This entry lists 11 films with (11-20) faces together with their minimum direct gap, ionisation energy and electron affinity, which I obtained from PBE calculations in VASP.

| crystal | crystal structure | film | minimum direct gap (eV) | ionisation energy (eV) | electron affinity (eV) |
|---|---|---|---|---|---|
| Si6GeC(11-20) | P3m1 | 9.2 Å | 0.61 | 4.930 | 4.5 |
| GaAuTe2(11-20) | R3m | 9.1 Å | 0.82 | 5.061 | 4.3 |
| CdHgTeS(11-20) | P3m1 | 6.7 Å | 1.32 | 5.587 | 4.3 |
| AlGa2N3(11-20) | P3m1 | 6.4 Å | 1.84 | 5.739 | 4.0 |
| Cd2TeS(11-20) | – | 8 Å, Te at the surface | 1.83 | 5.684 | 3.9 |
| TiSiC2(11-20) | P3m1 | 4.9 Å | 0.50 | 4.199 | 3.8 |
| Al4BiSbAs2(11-20) | R3m | 4.3 Å | 1.74 | 5.213 | 3.6 |
| RbLuSO(11-20) | R3m | 5.5 Å | 2.00 | 4.209 | 2.2 |
| NaGeN(11-20) | P6_3mc | 4.7 Å | 1.26 | 3.266 | 2.1 |
| NaYO2(11-20) | R-3m | 5.1 Å | 1.87 | 3.837 | 2.0 |
| Ca2HN(11-20) | P-3m1 | 7.0 Å | 0.89 | 2.375 | 1.6 |

I see the ionisation energy and the electron affinity rising together in most cases: a crystal with a higher ionisation energy usually has a larger electron affinity. Cd2TeS(11-20) does not fit this: its ionisation energy is higher than that of Si6GeC(11-20) (5.684 eV against 4.930 eV), yet its electron affinity is smaller (3.9 eV against 4.5 eV).